The table lists 10 crystals of space group P-4m2 with their lattice parameter a, density and band gap. All values were calculated with revTPSS in VASP 6.6.1.

\begin{tabular}{lrrr}
\hline
crystal & a (Å) & density (g/cm³) & band gap (eV) \\
\hline
GeSnPb2 & 4.650 & 7.1 & 0.00 \\
InAlSb2 & 4.498 & 5.0 & 0.71 \\
In2SbAs & 4.480 & 5.6 & 0.00 \\
GaInSb2 & 4.478 & 5.6 & 0.00 \\
Al2SbAs & 4.195 & 4.0 & 0.77 \\
Ga2SbAs & 4.180 & 5.4 & 0.00 \\
Al2AsP & 3.947 & 3.1 & 1.25 \\
In2PN & 3.882 & 5.6 & 0.00 \\
B2SbAs & 3.543 & 5.7 & 0.68 \\
GaAlN2 & 3.152 & 4.7 & 2.68 \\
\hline
\end{tabular}

In the series B2SbAs 0.68 eV, Al2SbAs 0.77 eV, Ga2SbAs 0.00 eV, In2SbAs 0.00 eV, one element moves down its group. The band gap does not change in one direction. The table shows a trend. When the density is higher, the band gap is mostly smaller. Among the departures from this tendency is B2SbAs. Its density of 5.7 g/cm³ exceeds the 5.4 g/cm³ of Ga2SbAs, whereas its band gap (0.68 eV) is larger than the 0.00 eV found for Ga2SbAs. The mean band gap is 1.35 eV for the 4 crystals that contain aluminium, and 0.11 eV for the rest.